Using PBEsol in VASP 6.6.1, we obtain the density, formation energy, density of states near the Fermi level and mean nearest-neighbour distance of 7 crystals of space group P-62m. The table below lists the results.

\begin{tabular}{lrrrr}
\hline
crystal & density (g/cm³) & formation energy (eV/atom) & DOS within 0.2 eV of the Fermi level (states/eV per atom) & mean nearest-neighbour distance (Å) \\
\hline
TiOsP & 10.883 & -0.906 & 0.719 & 2.4449 \\
TiMoGe & 7.777 & -0.452 & 0.877 & 2.5778 \\
NbFeB & 8.253 & -0.641 & 0.684 & 2.2538 \\
Zr3Co3SiGe2 & 7.789 & -0.789 & 0.763 & 2.5135 \\
Sc6FeTe2 & 5.133 & -0.673 & 1.077 & 2.7911 \\
CaHgBi & 8.622 & -0.536 & 0.347 & 3.1479 \\
TiCoSi & 5.943 & -0.860 & 0.727 & 2.3897 \\
\hline
\end{tabular}

The density and the density of states near the Fermi level largely run against each other: a higher density usually comes with a lower density of states near the Fermi level. TiOsP and NbFeB go against this tendency: TiOsP has the higher density (10.883 g/cm³ against 8.253 g/cm³), yet its density of states near the Fermi level is higher (0.719 states/eV per atom against 0.684 states/eV per atom). The density of states near the Fermi level ranges from 0.347 states/eV per atom for CaHgBi to 1.077 states/eV per atom for Sc6FeTe2.